**Crystals of space group Pmmm: calculated density and formation energy**

The values below are density and formation energy of 13 crystals of space group Pmmm, computed with r2SCAN as implemented in the unnamed plane-wave code. The column for mean atomic mass is derived from the formula alone.

```
crystal	density (g/cm³)	formation energy (eV/atom)	mean atomic mass (u)
ZrHf2SiO8	7.2	-3.32	50
Ti2GeSnO8	5.4	-2.54	35
HfTi3N4	7.8	-1.91	47
Hf3NbN4	12.5	-1.71	86
MgZnCd2O4	6.8	-1.62	47
Sc3InN4	5.4	-1.60	38
Al6CoRh3Ru2	7.8	-0.94	61
Cd4Se3S	6.7	-0.67	90
Pb6Te3SeS2	7.8	-0.56	147
Hf2TaNbGe4	10.8	-0.29	115
Hg3Pb3Te5S	8.6	-0.22	158
Ge3Pb3Te5S	6.9	-0.16	126
NiCuPdSb	10.1	-0.10	88
```

The highest formation energy in the table belongs to NiCuPdSb (-0.10 eV/atom), the lowest to ZrHf2SiO8 (-3.32 eV/atom). The mean atomic mass generally follows the formation energy: a higher formation energy mostly comes with a higher mean atomic mass. Compare NiCuPdSb and Pb6Te3SeS2: the formation energy is -0.10 eV/atom for NiCuPdSb and -0.56 eV/atom for Pb6Te3SeS2, yet the mean atomic mass of NiCuPdSb, 88 u, is lower than that of Pb6Te3SeS2, 147 u. The mean formation energy is -2.49 eV/atom among the 3 crystals that contain oxygen and -0.82 eV/atom among the others.